This table presents the volume per atom, density of states near the Fermi level and density of 18 crystals of space group P6_3/mmc. The values were computed with PW91 using SIESTA 5.4.2. The mean atomic mass is obtained from the formula, not from the computational results.

| crystal | mean atomic mass (u) | volume per atom (Å³) | DOS within 0.2 eV of the Fermi level (states/eV per atom) | density (g/cm³) |
|---|---|---|---|---|
| Pd | 106.42 | 15.33 | 2.246 | 11.530 |
| Ca | 40.08 | 40.66 | 1.202 | 1.637 |
| Ir | 192.22 | 14.63 | 1.081 | 21.810 |
| Co | 58.93 | 10.87 | 0.910 | 9.003 |
| Ni2Ge | 63.34 | 11.98 | 0.645 | 8.781 |
| InCoO3 | 44.35 | 11.55 | 0.621 | 6.378 |
| Ti2AlN | 34.18 | 13.35 | 0.476 | 4.252 |
| Li2MgSb | 39.99 | 22.85 | 0.471 | 2.905 |
| Nb2SnC | 79.13 | 16.18 | 0.452 | 8.120 |
| Zr2SnC | 78.29 | 18.28 | 0.400 | 7.110 |
| ZrCuPb | 120.66 | 20.05 | 0.399 | 9.995 |
| Hf2SnC | 121.93 | 17.62 | 0.381 | 11.487 |
| Zr2AlC | 55.36 | 17.51 | 0.336 | 5.250 |
| GaCu3 | 65.09 | 12.70 | 0.295 | 8.511 |
| Zr2InC | 77.32 | 18.58 | 0.287 | 6.911 |
| InAu2 | 169.59 | 19.60 | 0.280 | 14.364 |
| InCu2 | 80.64 | 15.47 | 0.219 | 8.658 |
| ReB2 | 69.28 | 9.22 | 0.212 | 12.474 |

Of all the entries, Pd shows the highest density of states near the Fermi level (2.246 states/eV per atom) and ReB2 the lowest (0.212 states/eV per atom). Within this set, the density of states near the Fermi level does not follow the mean atomic mass in any recognizable way.